### Crystals that contain tantalum compared by volume per atom and density

For 10 crystals that contain tantalum, we calculated the volume per atom and density with RPBE+D4 in VASP 6.6.1, and the results are listed in the table. Do not confuse the mean atomic mass with the calculated values. It is taken from the formula.

```
crystal         structure  volume per atom (Å³)  mean atomic mass (u)  density (g/cm³)
Ta2N            CdI2 type                 13.42                   125            15.50
TaN             rock salt                 10.59                    97            15.29
TaN             NiAs type                 10.73                    97            15.09
TaC             rock salt                 11.07                    96            14.47
TaAs               I4_1md                 17.20                   128            12.35
TaSi2              P6_222                 14.20                    79             9.24
TaSe2           CdI2 type                 20.83                   113             9.01
TaS2            CdI2 type                 18.32                    82             7.40
KTaO3    cubic perovskite                 13.07                    54             6.81
TaF3            ReO3 type                 17.72                    59             5.57
```

The density runs from 5.57 g/cm³ for TaF3 up to 15.50 g/cm³ for Ta2N. A higher density usually goes with a higher mean atomic mass in this table. This is a tendency, and it has exceptions. TaN (rock salt) and TaAs run against this: TaN (rock salt) has the higher density (15.29 g/cm³ against 12.35 g/cm³), yet its mean atomic mass is lower (97 u against 128 u). Why is TaAs less dense than TaN (rock salt) when its atoms are heavier? Its atoms occupy more space (17.20 Å³ against 10.59 Å³ per atom). With density given by mean atomic mass over volume per atom, this difference in volume decides the comparison. TaC and TaSe2 likewise do not follow the tendency. With 14.47 g/cm³, TaC has the higher density (compared with 9.01 g/cm³ for TaSe2), but the mean atomic mass of TaC is lower, 96 u as opposed to 113 u. TaSe2 is less dense than TaC even though its atoms are heavier. The reason is that they take up more room, with a volume per atom of 20.83 Å³ against 11.07 Å³. Density is mean atomic mass over volume per atom, so the extra volume more than offsets the extra mass.